Calculated maximum gap near the Fermi level and maximum atomic spin moment for point defects in crystals that contain tantalum

This table lists the maximum gap near the Fermi level and maximum atomic spin moment of 10 point defects in crystals that contain tantalum, calculated with HSE06 in the unnamed plane-wave code. The geometries used here were obtained from an earlier relaxation with r2SCAN.

\begin{tabular}{lrrrr}
\hline
crystal & crystal structure & defect & max. gap near the Fermi level (eV) & max. spin moment of an atom (μB) \\
\hline
K3TaO8 & I-42m & K vacancy (4-fold site), cell of 23 atoms & 4.718 & 0.11 \\
ScTaO4 & P2/c & Ta-on-Sc antisite, cell of 24 atoms & 4.521 & 0.61 \\
Lu2TaNbO8 & P2 & Br-doped, cell of 24 atoms & 3.222 & 0.40 \\
Ba3MgTaNbO9 & P3m1 & Ba vacancy (site 2 of 3), cell of 29 atoms & 3.114 & 0.45 \\
ScHfTaO6 & P4\_2nm & Hf vacancy, cell of 35 atoms & 2.751 & 1.11 \\
TaNbAl2O8 & Pnc2 & Al vacancy (site 2 of 2), cell of 47 atoms & 2.342 & 0.73 \\
Ta3VO10 & Amm2 & Hf-doped, cell of 42 atoms & 2.202 & 0.26 \\
TaNb2VO10 & Amm2 & 25\% Ti & 1.750 & 0.28 \\
TaInO4 & P2/c & 6.25\% P & 1.684 & 0.43 \\
Ta2O5 & Cmmm & Na-doped, cell of 28 atoms & 1.136 & 0.77 \\
\hline
\end{tabular}

No systematic connection between the maximum gap near the Fermi level and the maximum atomic spin moment is apparent in these data. Of the crystals listed, the Hf vacancy in ScHfTaO6 has the largest maximum atomic spin moment (1.11 μB) and the K vacancy in K3TaO8 the smallest (0.11 μB).